### Young's modulus and transverse speed of sound of crystals of space group C2/m

For 8 crystals of space group C2/m, we calculated the Young's modulus and transverse speed of sound with PBEsol, using the unnamed plane-wave code. The results are collected in the following table. Unlike the other columns, the mean atomic mass is simply worked out from the formula.

| crystal | mean atomic mass (u) | Young's modulus (GPa) | transverse speed of sound (km/s) |
|---|---|---|---|
| Tl2BiSbTe4 | 156.24 | 54 | 1.657 |
| AlGa2Cu3S6 | 45.79 | 59 | 2.304 |
| Co2CuBiO4 | 56.80 | 167 | 2.736 |
| NbO2 | 41.63 | 128 | 2.994 |
| Hf2Nb4C3 | 84.96 | 266 | 3.256 |
| Zn2AlGa2InO8 | 38.57 | 208 | 3.655 |
| V2NiS4 | 41.26 | 175 | 3.779 |
| Al4SnO8 | 27.28 | 223 | 4.524 |

On the whole, a higher transverse speed of sound tends to come with a higher Young's modulus. An exception: V2NiS4 has a transverse speed of sound of 3.779 km/s and Hf2Nb4C3 one of 3.256 km/s, so the transverse speed of sound of V2NiS4 is higher. Even so, the Young's modulus of V2NiS4 (175 GPa) is lower than that of Hf2Nb4C3 (266 GPa). Looking at the transverse speed of sound column, the values range from 1.657 km/s for Tl2BiSbTe4 up to 4.524 km/s for Al4SnO8.

Keep in mind that calculations like these don't show whether all of these crystals can actually be made. Some of them exist only on paper.